## Calculated mean nearest-neighbour distances for crystals that contain tin

The table covers 12 crystals that contain tin. Its columns give the mean nearest-neighbour distances, computed with rev-vdW-DF2 in VASP 6.6.1. Bear in mind that the mean atomic mass is not a computed value. The formula fixes it.

| crystal | mean atomic mass (u) | mean nearest-neighbour distance (Å) |
|---|---|---|
| ReSnTe4 (P3m1) | 136 | 2.8402 |
| SnTe (R-3m) | 123 | 2.9675 |
| SnSb2Te2Se2 (R3m) | 111 | 2.9383 |
| SrZrAg2Sn2 (R3m) | 105 | 2.8208 |
| CdSnSe2 (P4mm) | 97 | 2.7710 |
| SnBr2 (CdI2 type) | 93 | 3.0129 |
| Ge3SnSe4 (P-1) | 82 | 2.6177 |
| SnS (zinc blende) | 75 | 2.8055 |
| V3SnSe8 (P-3m1) | 75 | 2.5381 |
| Sn3Se2S4 (P-1) | 71 | 2.6205 |
| Ba2SnO4 (I4/mmm) | 65 | 2.2376 |
| Si3SnO8 (C2/m) | 28 | 1.8155 |

Compare the mean atomic mass with the mean nearest-neighbour distance. In most cases the crystal whose mean atomic mass is higher also has the larger mean nearest-neighbour distance. ReSnTe4 is an exception. Its mean atomic mass is higher than that of SnBr2 (136 u against 93 u). Yet its mean nearest-neighbour distance is smaller: 2.8402 Å against 3.0129 Å. The largest mean nearest-neighbour distance belongs to SnBr2, with 3.0129 Å. The smallest mean nearest-neighbour distance belongs to Si3SnO8, with 1.8155 Å.